The table lists the defect formation energy and density of states near the Fermi level of 6 point defects in crystals that contain thallium. All values were calculated with PBE in VASP 6.6.1.

| crystal | crystal structure | defect | defect formation energy (eV) | DOS within 0.4 eV of the Fermi level (states/eV per atom) |
|---|---|---|---|---|
| Tl2WCl6 | Fm-3m | W-on-Tl antisite, cell of 36 atoms | 9.404 | 0.8 |
| Ti5TlSe8 | C2/m | Tl interstitial, cell of 29 atoms | 1.901 | 0.7 |
| Y2InTl5 | I4/mmm | Tl vacancy (next to 2 In, 6 Tl and 4 Y), cell of 31 atoms | 0.533 | 0.5 |
| TlBi2 | P6/mmm | Bi-on-Tl antisite, cell of 36 atoms | 0.599 | 0.5 |
| Tl | hcp | O interstitial, −1% biaxial strain in the (0001) plane, cell of 37 atoms | -0.976 | 0.5 |
| RbTl2Bi | I4/mmm | Tl vacancy, −0.8% biaxial strain in the (001) plane, cell of 31 atoms | 0.157 | 0.3 |

A trend links the two properties. When the density of states near the Fermi level is higher, the defect formation energy is usually higher as well. An exception is the O interstitial in Tl. Its density of states near the Fermi level of 0.5 states/eV per atom is higher than the 0.3 states/eV per atom of the Tl vacancy in RbTl2Bi. Its defect formation energy of -0.976 eV is lower than the 0.157 eV of the Tl vacancy in RbTl2Bi. The energies are for neutral defects. Atoms are taken from or given to the pure elements.